Calculated band gaps of crystals of space group Cm that contain tellurium

We calculated the band gaps of 8 crystals of space group Cm that contain tellurium with r2SCAN in VASP 6.6.1. The results are collected in the table below. All structures had first been relaxed with LDA. The properties were then calculated with another method. The column with the mean atomic mass was not calculated. It is obtained from the formula of each crystal.

| crystal | mean atomic mass (u) | band gap (eV) |
|---|---|---|
| Ge5Te4S | 90.56 | 0.4 |
| MnHg2Te3 | 139.82 | 0.5 |
| Mg2ZnHg3Te6 | 123.45 | 0.9 |
| Zn4CdTe3Se2 | 91.47 | 0.7 |
| Hg6Te3SeS2 | 144.12 | 0.0 |
| ZnCd2Hg3Te6 | 138.13 | 0.5 |
| Cd6TeSe2S3 | 88.02 | 0.9 |
| TiZnTeO6 | 37.43 | 2.2 |

TiZnTeO6 has the largest band gap, 2.2 eV. Hg6Te3SeS2 has the smallest, 0.0 eV. In general, the mean atomic mass is lower where the band gap is larger, although there are exceptions.

The tendency does not hold for Mg2ZnHg3Te6 and Ge5Te4S. For Mg2ZnHg3Te6, the band gap is 0.9 eV and the mean atomic mass is 123.45 u. For Ge5Te4S, they are 0.4 eV and 90.56 u. So Mg2ZnHg3Te6 has the larger band gap but the higher mean atomic mass. Split the table in two groups. The 4 crystals that contain zinc have a mean band gap of 1.1 eV, and all others have a mean of 0.5 eV.